### The density of states near the Fermi level and work function of films with (100) faces

Below you will find 18 films with (100) faces. Their density of states near the Fermi level and work function were calculated with PBEsol, and SIESTA was the program used. The structures used here were relaxed beforehand with a different method, PBE.

| crystal | crystal structure | film | DOS within 0.2 eV of the Fermi level (states/eV per atom) | work function (eV) |
|---|---|---|---|---|
| TiAu3(100) | I4/mmm | 6.4 Å | 0.80 | 4.8 |
| Fe3Ni2(100) | C2/m | 5.8 Å | 1.12 | 4.4 |
| PdSe2(100) | Pbca | 6.3 Å | 0.30 | 5.3 |
| TaNiSi2(100) | Pmn2_1 | 4.1 Å | 0.56 | 4.3 |
| ZrSi(100) | Pnma | 14.0 Å | 0.50 | 2.3 |
| NbSi2(100) | I4/mmm | 6.6 Å | 0.49 | 4.2 |
| NbMoAs4(100) | C2/m | 8.4 Å | 0.69 | 4.8 |
| Ni3Pt2(100) | C2/m | 3.7 Å | 1.92 | 5.1 |
| MnGaGe(100) | P4/nmm | 5.9 Å | 0.73 | 4.5 |
| TiTaN(100) | Cmmm | 14.0 Å | 0.68 | 3.0 |
| TaVN2(100) | Imm2 | 5.8 Å | 0.75 | 3.9 |
| La2CuO4(100) | I4/mmm | 10.0 Å | 0.26 | 4.2 |
| ZrTiSi2(100) | Pmn2_1 | 7.5 Å | 0.59 | 3.5 |
| Fe2Ru(100) | Fmmm | 4.3 Å | 1.69 | 3.7 |
| SrCu2O3(100) | Pmmn | 6.0 Å | 0.69 | 3.9 |
| NbMo5(100) | P2/m | 11.0 Å | 0.86 | 3.5 |
| Hf5C2N3(100) | R-3m | 11.1 Å | 0.32 | 4.5 |
| PdPtSiGe(100) | Pmn2_1 | 5.4 Å | 0.44 | 4.6 |

The highest density of states near the Fermi level belongs to Ni3Pt2(100), at 1.92 states/eV per atom. At the other end sits La2CuO4(100), whose density of states near the Fermi level of 0.26 states/eV per atom is the lowest in the table. It is worth checking whether density of states near the Fermi level and work function are related. For these crystals, no clear link can be seen. Compare NbMoAs4(100) and TiTaN(100): their density of states near the Fermi level is nearly the same (0.69 states/eV per atom and 0.68 states/eV per atom), but their work function differs clearly (4.8 eV and 3.0 eV). If we average separately, the 3 crystals that contain nickel reach a mean density of states near the Fermi level of 1.20 states/eV per atom, and the rest reach 0.65 states/eV per atom.